We start from a table of 7 crystals of space group R-3m. For each one it gives the mean nearest-neighbour distance and density, as calculated with PET-MAD-S 1.6 in UPET 0.3.1.

```
crystal	mean nearest-neighbour distance (Å)	density (g/cm³)
Ti2C	2.108	4.50
Ga	2.517	5.39
CoPdSi4	2.338	5.43
AlCu	2.580	5.62
Pb4TeSe3	3.124	8.00
Cu2AgSn	2.673	9.30
RuW	2.721	15.91
```

On the whole, a higher density goes with a larger mean nearest-neighbour distance in this table. Check CoPdSi4 and Ga for yourself. CoPdSi4 has the higher density (5.43 g/cm³, against 5.39 g/cm³ for Ga), yet its mean nearest-neighbour distance (2.338 Å) is smaller than that of Ga (2.517 Å). The density ranges from 4.50 g/cm³ for Ti2C up to 15.91 g/cm³ for RuW.